Computed transverse speed of sound, elastic constant C44, minimum direct gap and elastic constant C33 of crystals that contain gallium

For 20 crystals that contain gallium, transverse speed of sound, elastic constant C44, minimum direct gap and elastic constant C33 were calculated with PBE in the unnamed plane-wave code and are tabulated below.

\begin{tabular}{lrrrrr}
\hline
crystal & structure & transverse speed of sound (km/s) & C44 (GPa) & minimum direct gap (eV) & C33 (GPa) \\
\hline
GaBP2 & P3m1 & 4.61 & 65.5 & 0.95 & 291.6 \\
Al3GaIn2N6 & P3m1 & 4.04 & 69.2 & 1.02 & 327.6 \\
Ga2HgS4 & I-4 & 2.12 & 29.8 & 1.55 & 55.1 \\
YSc2GaN4 & R3m & 4.02 & 80.4 & 1.50 & 375.2 \\
Ga2AsP & P-4m2 & 3.16 & 57.1 & 0.81 & 111.8 \\
GaP & wurtzite & 3.55 & 41.6 & 1.28 & 174.2 \\
LuAlGa2O6 & R3 & 3.35 & 68.8 & 3.37 & 253.8 \\
KGaF4 & I-4m2 & 1.59 & 4.7 & 5.25 & 25.5 \\
ScAl3Ga2N6 & P3m1 & 4.60 & 66.5 & 2.86 & 322.1 \\
Al3GaO6 & R-3 & 5.10 & 79.3 & 4.61 & 313.3 \\
Al5GaAs6 & P31m & 3.18 & 32.0 & 1.35 & 141.0 \\
GaInS3 & R-3 & 2.35 & 18.0 & 0.45 & 122.1 \\
Ga5In3N8 & P3m1 & 3.48 & 63.6 & 0.31 & 304.5 \\
Al5GaP6 & P31m & 4.22 & 38.1 & 2.12 & 169.5 \\
Sc3GaN4 & R-3m & 4.81 & 95.5 & 1.60 & 411.9 \\
Al5GaN6 & P31m & 5.64 & 106.0 & 3.61 & 359.9 \\
Ga3As2P & I-4m2 & 3.04 & 55.0 & 0.59 & 107.5 \\
CsGaF4 & I-4m2 & 1.09 & 3.1 & 5.62 & 16.1 \\
Sc2AlGaO6 & R3 & 4.30 & 76.9 & 4.54 & 246.0 \\
Ga2HgTe4 & I-4 & 1.60 & 21.2 & 0.67 & 40.0 \\
\hline
\end{tabular}

Crystals with a higher elastic constant C44 mostly have a higher elastic constant C33 as well. One departure: Ga2AsP exceeds Al5GaP6 in elastic constant C44 (57.1 GPa against 38.1 GPa), while its elastic constant C33 of 111.8 GPa is lower than the 169.5 GPa of Al5GaP6. Likewise, the higher elastic constant C44 of Ga3As2P relative to Al5GaAs6 (55.0 GPa vs. 32.0 GPa) coincides with a lower elastic constant C33 (107.5 GPa vs. 141.0 GPa). The mean elastic constant C33 is 350.2 GPa for the 6 crystals that contain nitrogen and 147.7 GPa for all others. Among these crystals, Sc3GaN4 shows the highest elastic constant C33 and CsGaF4 the lowest, with 411.9 GPa and 16.1 GPa. Down the group, the elastic constant C33 falls at each step: Al5GaN6 359.9 GPa, Al5GaP6 169.5 GPa, Al5GaAs6 141.0 GPa.